### Reading a table of crystals of space group C2/m: maximum atomic spin moments

Consider the following 9 crystals of space group C2/m. Their maximum atomic spin moments were calculated using VASP 6.6.1 at the r2SCAN level, and the results are given in the table. It should be borne in mind that the atomic positions and cell shapes come from a prior relaxation with PBE+U. The mean atomic mass listed here is fixed by the formula and is not part of the computed data.

| crystal | max. spin moment of an atom (μB) | mean atomic mass (u) |
|---|---|---|
| SrVMn2O6 | 3.9 | 34 |
| Li4TiNi3O8 | 1.2 | 24 |
| CsFe2O3 | 4.1 | 49 |
| Ta6CrAg2O18 | 2.0 | 61 |
| LaCr7O12 | 3.1 | 35 |
| KNa7Ni2O6 | 1.5 | 26 |
| VCoPb2O6 | 2.9 | 62 |
| MnCoGeO4 | 4.5 | 36 |
| MgMn3Ge2O8 | 4.5 | 33 |

Averaged over the 3 crystals that contain manganese, the maximum atomic spin moment comes to 4.3 μB, compared with 2.5 μB for the rest. Setting the mean atomic mass against the maximum atomic spin moment, we find no consistent pattern in these crystals. Calculations of this sort leave open whether all of these crystals can be made. Some of them exist only on paper.